Calculations with LDA, carried out in VASP, provide the volume per atom and density of the 7 crystals that contain lithium listed below. The mean atomic mass is not a calculated result. It follows directly from the chemical formula.

```json
[
  {"crystal": "LiNbO3 (R3c)", "mean atomic mass (u)": 29.6, "volume per atom (Å³)": 10.13, "density (g/cm³)": 4.8},
  {"crystal": "LiW (Fd-3m)", "mean atomic mass (u)": 95.4, "volume per atom (Å³)": 14.09, "density (g/cm³)": 11.2},
  {"crystal": "Li3Mg (Cu3Au type)", "mean atomic mass (u)": 11.3, "volume per atom (Å³)": 18.81, "density (g/cm³)": 1.0},
  {"crystal": "Li5Mg (P-6m2)", "mean atomic mass (u)": 9.8, "volume per atom (Å³)": 19.31, "density (g/cm³)": 0.8},
  {"crystal": "SrLi2SnS4 (I-42m)", "mean atomic mass (u)": 43.6, "volume per atom (Å³)": 20.84, "density (g/cm³)": 3.5},
  {"crystal": "LiLu (Imma)", "mean atomic mass (u)": 91.0, "volume per atom (Å³)": 22.50, "density (g/cm³)": 6.7},
  {"crystal": "LiBr2 (Ibam)", "mean atomic mass (u)": 55.6, "volume per atom (Å³)": 23.42, "density (g/cm³)": 3.9}
]
```

At 23.42 Å³, the volume per atom of LiBr2 is the largest in this set. That of LiNbO3, at 10.13 Å³, is the smallest. From these data, no systematic connection between volume per atom and mean atomic mass can be identified. Volumes calculated with LDA tend to be slightly smaller than measured ones, so the densities are slightly too high.